### How point defects in crystals that contain oxygen compare in maximum atomic spin moment and gap between filled and empty levels

The maximum atomic spin moment and gap between filled and empty levels shown for these 11 point defects in crystals that contain oxygen are calculated values, obtained with rev-vdW-DF2 in VASP 6.6.1. All geometries had first been relaxed with PBEsol, a different method from the one used here.

| crystal | crystal structure | defect | max. spin moment of an atom (μB) | gap between filled and empty levels (eV) |
|---|---|---|---|---|
| SrO2 | Cmcm | Sc-doped, cell of 48 atoms | 0.51 | 0.54 |
| Zr3HfO8 | P-4m2 | Hf vacancy, cell of 47 atoms | 0.54 | 0.17 |
| HfO2 | P2_1/c | Cu-doped, cell of 24 atoms | 0.37 | 0.13 |
| ZrHfGeSnO8 | I-4 | H interstitial, cell of 25 atoms | 0.29 | 0.91 |
| MgZnO2 | P-4m2 | Zn vacancy, cell of 31 atoms | 0.26 | 0.00 |
| TiSiO4 | C2 | 12.5% N | 0.52 | 0.00 |
| NbVO5 | Cc | Cu interstitial, cell of 29 atoms | 0.61 | 0.12 |
| MgSiO3 | C2/m | 25% Al | 0.40 | 0.00 |
| Sr2NiMoO6 | I4/m | In-doped, cell of 40 atoms | 1.44 | 0.00 |
| Sc2Ge2O7 | C2/m | Bi-doped, cell of 33 atoms | 0.20 | 0.41 |
| NaScO2 | R-3m | Sc vacancy, cell of 27 atoms | 0.30 | 0.00 |

Among the 3 crystals that contain hafnium, the mean gap between filled and empty levels is 0.40 eV, compared with 0.13 eV among the others. As far as this table goes, gap between filled and empty levels and maximum atomic spin moment appear unrelated.